**Crystals that contain oxygen compared by band gap and effective electron mass**

For 9 crystals that contain oxygen, the table gives the band gap and effective electron mass as calculated with MGGAC in VASP. The calculations start from structures relaxed with PBEsol.

| crystal | band gap (eV) | electron mass (mₑ) |
|---|---|---|
| ZrWMoO8 (Cm) | 3.427 | 0.93 |
| PbTiO3 (Amm2) | 2.144 | 0.88 |
| BaTiO3 (Amm2) | 2.785 | 0.79 |
| CaTiO3 (Amm2) | 2.988 | 0.78 |
| SrTiO3 (Amm2) | 2.618 | 0.67 |
| BaSrSnO4 (Cmc2_1) | 3.982 | 0.42 |
| BaSr3Sn2O8 (Cm) | 4.032 | 0.42 |
| Ba3SrSn2O8 (Cm) | 4.004 | 0.41 |
| LaCu2BiSe2O2 (P4mm) | 0.896 | 0.26 |

BaSr3Sn2O8 has the largest band gap in the table (4.032 eV), and LaCu2BiSe2O2 has the smallest band gap (0.896 eV). We find no clear connection between the effective electron mass and the band gap of these crystals. Separating the 3 crystals that contain tin from the rest gives mean values of band gap of 4.006 eV and 2.476 eV, respectively.